What follows are calculated volume per atom, density and Fermi velocity for 9 crystals that contain zirconium. I did the calculations in SIESTA at the revPBE level. Unlike the other columns, the mean atomic mass needs no calculation. The formula determines it.

| crystal | volume per atom (Å³) | density (g/cm³) | mean Fermi velocity (×10⁵ m/s) | mean atomic mass (u) |
|---|---|---|---|---|
| ZrRu (CsCl type) | 17.7 | 9.0 | 5.84 | 96 |
| ZrIr3 (Cu3Au type) | 15.9 | 17.5 | 4.93 | 167 |
| ZrTaGe2 (R-3m) | 19.7 | 8.8 | 4.41 | 104 |
| ZrRh (CsCl type) | 18.1 | 8.9 | 5.34 | 97 |
| ZrNiSi2 (P4/mmm) | 14.8 | 5.8 | 4.72 | 52 |
| ZrOs (CsCl type) | 17.9 | 13.1 | 9.06 | 141 |
| Zr3Cu (Cu3Au type) | 20.5 | 6.8 | 2.73 | 84 |
| ZrTaC2 (P4/mmm) | 12.1 | 10.1 | 7.45 | 74 |
| ZrNbN2 (P-6m2) | 11.6 | 7.6 | 4.11 | 53 |

I get the highest Fermi velocity for ZrOs (9.06 ×10⁵ m/s) and the lowest Fermi velocity for Zr3Cu (2.73 ×10⁵ m/s). There is a loose tendency for crystals with a higher density to have a higher Fermi velocity too. I'd point out ZrIr3 and ZrRu as a counterexample. ZrIr3 has a density of 17.5 g/cm³ and ZrRu one of 9.0 g/cm³, while their Fermi velocities are 4.93 ×10⁵ m/s and 5.84 ×10⁵ m/s, so the Fermi velocity of ZrIr3 is lower. ZrNbN2 and ZrNiSi2 likewise do not fit. Although the density of ZrNbN2 is higher (7.6 g/cm³ versus 5.8 g/cm³), ZrNbN2 has a Fermi velocity of 4.11 ×10⁵ m/s, which is lower than the 4.72 ×10⁵ m/s I got for ZrNiSi2.

As usual for revPBE, the volumes are likely slightly larger than measured and the densities slightly too low.